# Table of maximum atomic spin moment and gap between filled and empty levels for point defects in crystals that contain lead

The table below lists the maximum atomic spin moment and gap between filled and empty levels of 7 point defects in crystals that contain lead, which we calculate with PBE in Quantum ESPRESSO 7.5.

```
crystal,crystal structure,defect,max. spin moment of an atom (μB),gap between filled and empty levels (eV)
Pb2BrClF2,P4mm,"O-doped, cell of 24 atoms",0.39,0.34
ZrTiPb2O6,Pmm2,8.33% P,0.37,0.00
Zn2Pb4Te5Se,Pm,10% P,0.21,0.00
Ba2SnPbO6,C2/m,"Ba vacancy, cell of 29 atoms",0.16,0.00
La2TiPbO6,R-3,"Sb-doped, cell of 40 atoms",0.06,0.00
TaAlPb2O6,P4/mmm,"O vacancy (next to 2 Ta), cell of 29 atoms",0.00,0.00
ZrTi2Pb3O9,P4mm,"O vacancy (site 6 of 6), cell of 29 atoms",0.00,0.02
```

We find no clear link between maximum atomic spin moment and gap between filled and empty levels in these data.